# Volume per atom and Fermi velocity in a set of crystals that contain aluminium

Here we look at 9 crystals that contain aluminium. Their volume per atom and Fermi velocity were calculated with LDA in GPAW and are given in the table.

\begin{tabular}{lrrr}
\hline
crystal & structure & volume per atom (Å³) & mean Fermi velocity (×10⁵ m/s) \\
\hline
AlCoRu & half-Heusler & 14.65 & 2.1 \\
AlCoPt & half-Heusler & 15.43 & 2.3 \\
AlAgRhRu & F-43m & 13.92 & 2.9 \\
TaAlCoRu & P4mm & 13.32 & 3.3 \\
TiAlRu2 & Heusler & 13.38 & 3.5 \\
TiAl3 & Cu3Au type & 14.97 & 5.3 \\
SrAl2 & P6/mmm & 24.88 & 6.2 \\
AlCu & R-3m & 12.93 & 9.5 \\
LiAlAg2 & Heusler & 14.66 & 12.4 \\
\hline
\end{tabular}

In this table the volume per atom and the Fermi velocity are not related in any clear way. Of the crystals in the table, SrAl2 has the largest volume per atom, at 24.88 Å³, and AlCu has the smallest volume per atom, at 12.93 Å³. AlCoRu and LiAlAg2 have nearly the same volume per atom (14.65 Å³ and 14.66 Å³) but clearly different Fermi velocities: 2.1 ×10⁵ m/s and 12.4 ×10⁵ m/s.